## Band gaps across a set of crystals that contain zirconium

For 12 crystals that contain zirconium, the band gaps were calculated with HSE06 using PySCF, and the results are collected in the following table. Before these calculations, the structures were relaxed with a different method, PBEsol. Unlike the other columns, the mean atomic mass does not come from the calculations. It is fixed by the formula of each crystal.

```
crystal                    band gap (eV)  mean atomic mass (u)
ZrPtGe (half-Heusler)              1.742                 119.6
ZrPdSn (half-Heusler)              0.753                 105.5
ZrPtSi (half-Heusler)              1.941                 104.8
ZrTiPd2Sn2 (P-4m2)                 0.750                  98.2
ZrCoSb (half-Heusler)              1.637                  90.6
ZrGePb2N4 (Cm)                     2.410                  79.3
ZrC (zinc blende)                  0.912                  51.6
ZrSnO4 (Cmmm)                      3.584                  45.7
SrZrO3 (cubic perovskite)          4.776                  45.4
SrZrO3 (R3m)                       4.950                  45.4
ZrNF (half-Heusler)                4.650                  41.4
ZrSiO4 (F-43m)                     6.488                  30.6
```

Sorting the crystals by band gap reveals a general tendency for the mean atomic mass to be lower where the band gap is larger. The trend does not hold for every pair. For ZrPtGe the band gap is 1.742 eV, larger than the 0.750 eV of ZrTiPd2Sn2, but the mean atomic mass of ZrPtGe is 119.6 u, which is higher than the 98.2 u found for ZrTiPd2Sn2. Of the crystals listed, ZrSiO4 has the largest band gap (6.488 eV), while the smallest band gap belongs to ZrTiPd2Sn2 (0.750 eV).